Crystals of space group P4/nmm: band gaps

This table covers 17 crystals of space group P4/nmm. Listed are band gaps, calculated at the LDA level with GPAW. Crystal structures were relaxed beforehand with r2SCAN+rVV10. Mean atomic mass comes directly from the chemical formula, not from the calculations.

| crystal | band gap (eV) | mean atomic mass (u) |
|---|---|---|
| CuO | 0.00 | 39.77 |
| MgCdO2 | 0.00 | 42.18 |
| MgSnO2 | 1.75 | 43.75 |
| GeO | 0.88 | 44.31 |
| MgSnS2 | 0.51 | 51.78 |
| CdGeO2 | 1.13 | 54.26 |
| GeSnO2 | 0.74 | 55.83 |
| CdSnO2 | 0.87 | 65.78 |
| SnO | 0.00 | 67.35 |
| NiSe | 0.00 | 68.83 |
| CuSe | 0.00 | 71.26 |
| ZnSe | 1.50 | 72.18 |
| MgSnSe2 | 0.27 | 75.24 |
| Cd2SeS | 0.00 | 83.96 |
| SrSnBr4 | 2.32 | 87.66 |
| Cd2TeSe | 0.00 | 107.85 |
| Pb2SeS | 0.16 | 131.36 |

Band gap decreases steadily down the group: MgSnO2 1.75 eV, MgSnS2 0.51 eV, MgSnSe2 0.27 eV. The data show no consistent pattern between mean atomic mass and band gap. CuSe (mean atomic mass 71.26 u, band gap 0.00 eV) and ZnSe (mean atomic mass 72.18 u, band gap 1.50 eV) match closely in mean atomic mass but not in band gap. Band gaps calculated with LDA are usually smaller than measured ones.